The mean nearest-neighbour distance and formation energy of crystals that contain tellurium

Using VASP at the PBE+D3(BJ) level, we calculated the mean nearest-neighbour distance and formation energy of 18 crystals that contain tellurium. The table summarizes the results.

```
crystal,structure,mean nearest-neighbour distance (Å),formation energy (eV/atom)
Ti2Te2SeS,P3m1,2.5841,-0.98
Ti2TeSe2S,P3m1,2.5451,-0.96
LaGaTe3,P3m1,2.8409,-0.80
Hf3Sn2Te4Se6,P3m1,2.7645,-0.78
Ag4TeSO8,F222,1.8614,-0.69
HfPt2TeSe2S3,Cm,2.4730,-0.67
ScSbTe3,P2/m,2.9141,-0.65
Al8Te3Se3S2,P3m1,2.4945,-0.53
Ga4TeSeS2,P3m1,2.4438,-0.53
Pt4Te2Se5S,P3m1,2.5510,-0.37
Pt3TeSe5,P3m1,2.5542,-0.37
PdPtTe2Se2,Pm,2.6004,-0.36
Ga4Te3Se3,Cm,2.6299,-0.25
Al2Bi2Te3,R-3m,2.8500,-0.23
Mn2Sb2Te5,P-3m1,2.9030,-0.13
AlAsTe2Se2,P-6m2,2.7335,-0.13
Mo3SnTe8,Pm,2.7728,-0.13
MoTeC,Cmc2_1,2.2058,0.49
```

No consistent trend connects the formation energy with the mean nearest-neighbour distance here. At the extremes of mean nearest-neighbour distance lie ScSbTe3, with 2.9141 Å, and Ag4TeSO8, with 1.8614 Å. Whether each of these crystals can actually be made is not addressed by such calculations. Some are known only as hypothetical structures.